The Young's modulus, volume per atom and formation energy of crystals that contain platinum

The unnamed code was used with r2SCAN to calculate the Young's modulus, volume per atom and formation energy of 8 crystals that contain platinum. The table gives the results. Unlike the other columns, the mean atomic mass is fixed by the formula. It was not calculated.

| crystal | structure | mean atomic mass (u) | Young's modulus (GPa) | volume per atom (Å³) | formation energy (eV/atom) |
|---|---|---|---|---|---|
| Li2PtSb | F-43m | 82.7 | 88 | 15.691 | -0.7339 |
| Fe2Ni4Pt3 | C2/m | 103.5 | 203 | 12.637 | -0.1961 |
| Al2NiPt5 | I4/mmm | 136.0 | 283 | 14.212 | -0.6995 |
| Sc4Pd3PtSb4 | P-43m | 98.4 | 137 | 21.288 | -1.1933 |
| VPdPt | Pmmn | 117.5 | 263 | 14.264 | -0.4526 |
| Cu6PdPt | Fm-3m | 85.3 | 152 | 12.439 | -0.1362 |
| PtSn2 | fluorite | 144.2 | 77 | 22.723 | -0.4405 |
| Pd3PtSi4 | Pm | 78.3 | 194 | 14.852 | -0.5642 |

Al2NiPt5 has the highest Young's modulus in the table, at 283 GPa. PtSn2 has the lowest, at 77 GPa. In most pairs of crystals, the one with the higher Young's modulus has the smaller volume per atom. Check VPdPt and Cu6PdPt for yourself. VPdPt has the higher Young's modulus (263 GPa, against 152 GPa for Cu6PdPt), yet its volume per atom (14.264 Å³) is larger than that of Cu6PdPt (12.439 Å³).